The table lists the phonon-limited resistivity at 300 K, electron–phonon coupling constant and volume per atom of 11 crystals of space group Amm2 that contain silicon, which we calculate with r2SCAN in the unnamed code.

```
crystal    resistivity from phonons at 300 K (μΩ cm)  electron–phonon coupling λ  volume per atom (Å³)
Ta2Si3Ge                                        10.1                       0.294                 14.90
VWSi2Ge2                                        16.6                       0.209                 13.90
Mo2Si3Ge                                        17.5                       0.088                 13.77
WMoSi2Ge2                                       19.7                       0.120                 14.21
ZrTiSi4                                         22.0                       0.170                 15.48
Ti3Ta3Si4                                       23.7                       0.203                 15.31
Ti3Nb3Si4                                       27.8                       0.242                 15.49
TiNbSi4                                         31.0                       0.463                 14.52
La2SiGe                                         64.7                       0.495                 26.50
La2AlSi                                         85.6                       0.559                 27.65
La2InSi                                        107.8                       0.558                 29.55
```

As a tendency, the table pairs a larger volume per atom with a higher phonon-limited resistivity at 300 K. ZrTiSi4 and TiNbSi4 go against this tendency: ZrTiSi4 has the larger volume per atom (15.48 Å³ against 14.52 Å³), yet its phonon-limited resistivity at 300 K is lower, 22.0 μΩ cm against 31.0 μΩ cm. The volume per atom ranges from 13.77 Å³ for Mo2Si3Ge to 29.55 Å³ for La2InSi.